**Crystals that contain selenium: formation energy and minimum direct gap**

In this section we compare 12 crystals that contain selenium. With rev-vdW-DF2 in VASP, we calculate their formation energy and minimum direct gap, which the table lists. Some of these crystals exist only on paper, and calculations like these do not reveal whether all of them can be made.

\begin{tabular}{lrrr}
\hline
crystal & structure & formation energy (eV/atom) & minimum direct gap (eV) \\
\hline
Sn2Se3S & P2/m & -0.38 & 0.7 \\
Sn4TeSe3 & Pm & -0.42 & 0.7 \\
Pb2TeSe & C2/m & -0.43 & 0.8 \\
Hf2Se3S & Cm & -1.44 & 0.5 \\
Zn4Te3Se & P4mm & -0.34 & 0.5 \\
GaInSe2 & P-3m1 & -0.50 & 0.3 \\
Ga3AsSeS2 & Cm & -0.21 & 0.4 \\
GaBiTeSe2 & Cm & -0.34 & 0.6 \\
SiSe2 & CdI2 type & -0.32 & 1.1 \\
ZnPb4Se4S & I4mm & -0.51 & 0.7 \\
Ge4TeSeS2 & Pmm2 & -0.20 & 0.5 \\
InGe2SbSe5 & P3m1 & -0.33 & 0.5 \\
\hline
\end{tabular}

The formation energy does not follow the minimum direct gap in any clear way here. The formation energy ranges from -1.44 eV/atom for Hf2Se3S up to -0.20 eV/atom for Ge4TeSeS2.